# Mean nearest-neighbour distance, formation energy and density computed for a set of crystals that contain titanium

We ran PET-MAD-S 1.6 calculations in UPET 0.3.1 on 16 crystals that contain titanium and collected their mean nearest-neighbour distance, formation energy and density in the table below. Not every crystal listed here need exist outside the calculation. Calculations of this kind do not show whether they can all be made, and some exist only on paper.

| crystal | mean nearest-neighbour distance (Å) | formation energy (eV/atom) | density (g/cm³) |
|---|---|---|---|
| TiNbSi4 (P2_1/m) | 2.492 | -0.51 | 4.86 |
| Ti4InSbC2 (P-6m2) | 2.344 | -0.83 | 6.28 |
| Ti5CN4 (R-3m) | 2.121 | -1.82 | 5.27 |
| Ti2Pb2P3Cl3 (P-6m2) | 2.628 | -0.76 | 5.61 |
| HfTi3Si4 (Pmmm) | 2.623 | -0.50 | 5.93 |
| TiMoN2 (P-3m1) | 2.141 | -1.15 | 7.21 |
| Ti4NbRuC3N3 (Pm) | 2.112 | -1.09 | 6.33 |
| ZrHf2TiCu4Si8 (I4mm) | 2.508 | -0.48 | 6.84 |
| TiAl3 (I4/mmm) | 2.706 | -0.44 | 3.42 |
| ZrTiPd2Sn2 (P-4m2) | 2.707 | -0.73 | 7.94 |
| TiNbCN (P4/mmm) | 2.185 | -1.27 | 6.59 |
| TiSn3S8 (R-3m) | 2.510 | -0.75 | 4.00 |
| TiZn (CsCl type) | 2.710 | -0.23 | 6.14 |
| MgTi (R-3m) | 2.917 | 0.23 | 3.18 |
| HfTiSi2 (Pmmm) | 2.667 | -0.46 | 7.35 |
| ZrTi2TaSi4 (Pmmm) | 2.615 | -0.42 | 6.35 |

Where the mean nearest-neighbour distance is larger, the formation energy is usually higher too. An exception to watch for is ZrTiPd2Sn2. Its mean nearest-neighbour distance of 2.707 Å is above the 2.615 Å of ZrTi2TaSi4, and still its formation energy (-0.73 eV/atom) is lower than that of ZrTi2TaSi4 (-0.42 eV/atom). Ti2Pb2P3Cl3 and ZrHf2TiCu4Si8 are another exception: Ti2Pb2P3Cl3 has the larger mean nearest-neighbour distance (2.628 Å against 2.508 Å), yet its formation energy is lower (-0.76 eV/atom against -0.48 eV/atom). Of all the entries, MgTi has the largest mean nearest-neighbour distance, at 2.917 Å, and Ti4NbRuC3N3 has the smallest, at 2.112 Å.